Point defects in crystals that contain copper: distance to the site's neighbours and change in volume per atom

Here are 8 point defects in crystals that contain copper. The distance to the site's neighbours and change in volume per atom in each row come from r2SCAN calculations run in the unnamed code.

<table>
<tr><th>crystal</th><th>crystal structure</th><th>defect</th><th>mean distance to neighbours (Å)</th><th>change in volume (%)</th></tr>
<tr><td>Cu2ZnSnSe4</td><td>I-42m</td><td>Ti-doped, cell of 40 atoms</td><td>2.43</td><td>-1.1</td></tr>
<tr><td>InCuTe2</td><td>I-42d</td><td>Si-doped, cell of 32 atoms</td><td>2.72</td><td>-0.9</td></tr>
<tr><td>Al3CuPt</td><td>P3m1</td><td>Ag-doped, +2% biaxial strain in the (0001) plane, cell of 45 atoms</td><td>2.73</td><td>0.3</td></tr>
<tr><td>Ti2CuAg</td><td>P4mm</td><td>Nb-doped, cell of 32 atoms</td><td>2.91</td><td>0.4</td></tr>
<tr><td>KCuH3</td><td>I4/mcm</td><td>Ba-doped, cell of 40 atoms</td><td>2.76</td><td>0.7</td></tr>
<tr><td>ZnCu2GeS4</td><td>I-42m</td><td>12.5% Cl</td><td>2.54</td><td>3.8</td></tr>
<tr><td>Al2Cu</td><td>I4/mcm</td><td>12.5% Ta</td><td>2.66</td><td>4.2</td></tr>
<tr><td>CuInS2</td><td>I-42d</td><td>25% Cd</td><td>2.55</td><td>6.6</td></tr>
</table>

The distance to the site's neighbours ranges from 2.43 Å for Ti-doped Cu2ZnSnSe4 up to 2.91 Å for Nb-doped Ti2CuAg. No clear link between the distance to the site's neighbours and the change in volume per atom shows up in these rows.